For 10 films that contain aluminium, we calculated mean nearest-neighbour distance, work function and surface energy with r2SCAN in the unnamed code. The results are in the table.

| crystal | crystal structure | film | mean nearest-neighbour distance (Å) | work function (eV) | surface energy (J/m²) |
|---|---|---|---|---|---|
| BaAl4(100) | I4/mmm | 13.6 Å | 2.851 | 3.4 | 0.8 |
| Al2Pt(311) | antifluorite | 10.7 Å | 2.490 | 4.4 | 1.9 |
| TiAl2(010) | Cmmm | 6.1 Å | 2.729 | 4.3 | 1.7 |
| Al3NiRu(100) | I4mm | 10.7 Å | 2.470 | 4.0 | 2.5 |
| AlCu3Pt4(100) | I4/mmm | 9.9 Å | 2.579 | 5.0 | 2.0 |
| AlNi(110) | CsCl type | 12.1 Å | 2.447 | 4.9 | 1.8 |
| CrAl(101) | P4/nmm | 10.6 Å | 2.422 | 3.8 | 2.6 |
| AlCoAg(100) | I4mm | 7.2 Å | 2.441 | 4.0 | 2.0 |
| Al4Cu3(100) | C2/m | 8.8 Å | 2.564 | 4.4 | 1.1 |
| AlGa8Ni6(0001) | R-3 | 9.7 Å | 2.400 | 4.5 | 1.6 |

There is no clear trend between work function and surface energy among these crystals. The largest work function is found for AlCu3Pt4(100) (5.0 eV), the smallest work function for BaAl4(100) (3.4 eV).